The minimum direct gaps of crystals of three elements

Calculations with GLLB-SC, carried out in GPAW 26.7.0, give the minimum direct gaps of the 11 crystals of three elements listed below. All calculations start from structures relaxed earlier with LDA. The mean atomic mass in the table is not a result of the calculations but follows from the formula.

```json
[
  {"crystal": "ZrHfO4", "structure": "Pmmn", "minimum direct gap (eV)": 7.4, "mean atomic mass (u)": 55.6},
  {"crystal": "CaZrO3", "structure": "Pnma", "minimum direct gap (eV)": 7.3, "mean atomic mass (u)": 35.9},
  {"crystal": "NbAlO4", "structure": "Cmmm", "minimum direct gap (eV)": 3.6, "mean atomic mass (u)": 30.6},
  {"crystal": "ZnSiN2", "structure": "R3m", "minimum direct gap (eV)": 2.0, "mean atomic mass (u)": 30.4},
  {"crystal": "ZnSnP2", "structure": "I-42d", "minimum direct gap (eV)": 1.8, "mean atomic mass (u)": 61.5},
  {"crystal": "NaBiS2", "structure": "I4_1/amd", "minimum direct gap (eV)": 1.6, "mean atomic mass (u)": 74.0},
  {"crystal": "ZnCd3Se4", "structure": "Cm", "minimum direct gap (eV)": 1.6, "mean atomic mass (u)": 89.8},
  {"crystal": "Cd6TeSe5", "structure": "R3", "minimum direct gap (eV)": 1.5, "mean atomic mass (u)": 99.7},
  {"crystal": "MgCd3O4", "structure": "P3m1", "minimum direct gap (eV)": 1.4, "mean atomic mass (u)": 53.2},
  {"crystal": "MgHgSe2", "structure": "P3m1", "minimum direct gap (eV)": 1.1, "mean atomic mass (u)": 95.7},
  {"crystal": "Cd2TeSe", "structure": "P3m1", "minimum direct gap (eV)": 1.0, "mean atomic mass (u)": 107.8}
]
```

Among these crystals, the largest minimum direct gap belongs to ZrHfO4 (7.4 eV) and the smallest minimum direct gap to Cd2TeSe (1.0 eV). Where the minimum direct gap is larger, the mean atomic mass is mostly lower. An exception to the tendency is found in ZrHfO4 and ZnSiN2, where the minimum direct gap is larger for ZrHfO4 (7.4 eV versus 2.0 eV) while the mean atomic mass of ZrHfO4 is higher (55.6 u versus 30.4 u). Further, the mean atomic mass of NaBiS2 (74.0 u) is higher than that of MgCd3O4 (53.2 u), even though NaBiS2 has the larger minimum direct gap of the two, with 1.6 eV against 1.4 eV. The 4 crystals that contain oxygen have a mean minimum direct gap of 4.9 eV, the others one of 1.5 eV.